## Films with (11-20) faces: ionisation energy, minimum direct gap and electron affinity

So we have 13 films with (11-20) faces. For each, the table shows the ionisation energy, minimum direct gap and electron affinity, calculated with HSE06. The code was VASP 6.6.1. We didn't relax the structures in this step. They'd been relaxed with r2SCAN before.

| crystal | crystal structure | film | ionisation energy (eV) | minimum direct gap (eV) | electron affinity (eV) |
|---|---|---|---|---|---|
| Al3GaO6(11-20) | R-3 | 9.8 Å | 8.959 | 5.217 | 3.7 |
| TiO2(11-20) | P6_222 | 6.7 Å | 7.900 | 4.259 | 3.6 |
| RbSrCO3F(11-20) | P-6m2 | 10.5 Å | 6.533 | 5.120 | 1.4 |
| Al4GaAsP4(11-20) | R3m | 3.9 Å | 6.393 | 3.005 | 3.5 |
| Al5As3P2(11-20) | R3m | 4.0 Å | 6.309 | 2.919 | 3.5 |
| Zn2TeSe(11-20) | R3m | 4.1 Å | 6.161 | 3.343 | 2.8 |
| ZnCd4Te4Se(11-20) | R3m | 4.5 Å | 5.969 | 2.779 | 3.2 |
| B5Sb2AsP2(11-20) | R3m | 3.4 Å | 5.884 | 2.071 | 3.9 |
| GaInP2(11-20) | P3m1 | 8.0 Å | 5.830 | 2.537 | 3.4 |
| GaInAs2(11-20) | P3m1 | 6.2 Å | 5.639 | 1.944 | 4.1 |
| Al4Sb3As(11-20) | R3m | 6.4 Å | 5.469 | 0.758 | 4.7 |
| Al3GaBiAs3(11-20) | R3m | 10.3 Å | 4.997 | 1.361 | 4.1 |
| Sc3AlN4(11-20) | R-3m | 4.7 Å | 3.783 | 0.954 | 2.9 |

Now compare the minimum direct gap with the ionisation energy. A larger minimum direct gap mostly comes with a higher ionisation energy. The trend isn't perfect. Compare RbSrCO3F(11-20) with TiO2(11-20). Minimum direct gap: 5.120 eV and 4.259 eV. Ionisation energy: 6.533 eV and 7.900 eV. So RbSrCO3F(11-20) has the larger minimum direct gap, but its ionisation energy is lower.